# Calculated outward shift of the neighbours, defect formation energy and maximum shift of a host atom, point defects in crystals that contain boron

The table lists outward shift of the neighbours, defect formation energy and maximum shift of a host atom for 11 point defects in crystals that contain boron. We compute all values with PBEsol in VASP 6.6.1.

| crystal | crystal structure | defect | mean outward shift of neighbours (Å) | defect formation energy (eV) | max. shift of a host atom (Å) |
|---|---|---|---|---|---|
| Ti2TaNbB8 | Pmmm | B vacancy (site 1 of 2), cell of 23 atoms | 0.00 | 1.5 | 0.04 |
| Fe3CoB4 | Amm2 | Fe vacancy (site 1 of 2), cell of 23 atoms | -0.03 | 1.9 | 0.07 |
| ScTaB4 | Pmmm | B vacancy (site 2 of 2), cell of 23 atoms | 0.05 | 3.3 | 0.07 |
| MgTiB2O6 | R-3 | Ti-on-Mg antisite, cell of 40 atoms | -0.07 | 0.9 | 0.08 |
| MoB4 | Immm | Mo vacancy, cell of 24 atoms | -0.05 | 5.2 | 0.08 |
| B4C | R-3m | B vacancy (next to 6 B), cell of 29 atoms | 0.04 | 5.0 | 0.17 |
| B6PN5 | R3 | P-on-B antisite (site 1 of 4), cell of 48 atoms | 0.27 | 6.5 | 0.29 |
| K3Na3B2S6 | P-1 | S vacancy (site 2 of 3), cell of 27 atoms | 0.00 | 3.8 | 0.34 |
| GaBAsP | P3m1 | P-on-B antisite, cell of 36 atoms | 0.28 | 0.8 | 0.37 |
| AlB3Sb2P2 | Cmm2 | Al vacancy, cell of 31 atoms | -0.27 | 0.3 | 0.38 |
| B5P4N | Cm | B vacancy (site 3 of 5), cell of 29 atoms | 0.17 | 1.6 | 0.41 |

- For the maximum shift of a host atom, the B vacancy in B5P4N leads the table with 0.41 Å, and the B vacancy in Ti2TaNbB8 comes last with 0.04 Å.
- We find no clear link between the maximum shift of a host atom and the outward shift of the neighbours for these crystals.
- We split the table: 4 crystals contain phosphorus and average 0.36 Å for the maximum shift of a host atom, the remaining ones 0.12 Å.

Defect energies refer to neutral defects, with atoms exchanged with the pure elements.